## Calculated mean nearest-neighbour distance and density of states near the Fermi level for crystals that contain sodium

This table holds mean nearest-neighbour distance and density of states near the Fermi level of 12 crystals that contain sodium, each computed with r2SCAN using VASP.

<table>
<tr><th>crystal</th><th>structure</th><th>mean nearest-neighbour distance (Å)</th><th>DOS within 0.2 eV of the Fermi level (states/eV per atom)</th></tr>
<tr><td>NaAlAg3</td><td>P6/mmm</td><td>2.770</td><td>0.248</td></tr>
<tr><td>Na4SrCO</td><td>P-6m2</td><td>2.402</td><td>0.261</td></tr>
<tr><td>Na3SbTe4</td><td>Cmmm</td><td>3.103</td><td>0.300</td></tr>
<tr><td>NaHgH3</td><td>cubic perovskite</td><td>2.140</td><td>0.107</td></tr>
<tr><td>NaMoF6</td><td>Fm-3m</td><td>1.935</td><td>0.974</td></tr>
<tr><td>Na2PbClF6</td><td>Fm-3m</td><td>2.387</td><td>0.841</td></tr>
<tr><td>NaZnBi</td><td>P4/nmm</td><td>2.996</td><td>0.108</td></tr>
<tr><td>NaSrSn2O6</td><td>Cmmm</td><td>2.154</td><td>0.579</td></tr>
<tr><td>Na4MnSN2</td><td>P4/mmm</td><td>2.266</td><td>0.244</td></tr>
<tr><td>NaLaTa2O6</td><td>Fm-3m</td><td>2.168</td><td>0.286</td></tr>
<tr><td>Na2TiMoO6</td><td>P4/mmm</td><td>2.030</td><td>0.076</td></tr>
<tr><td>Na6ZnGe2</td><td>C2/m</td><td>2.817</td><td>0.042</td></tr>
</table>

This table shows no consistent relation between the mean nearest-neighbour distance and the density of states near the Fermi level. The mean nearest-neighbour distance of Na4SrCO is 2.402 Å, that of Na2PbClF6 is 2.387 Å, nearly the same. The density of states near the Fermi level is 0.261 states/eV per atom for Na4SrCO but 0.841 states/eV per atom for Na2PbClF6.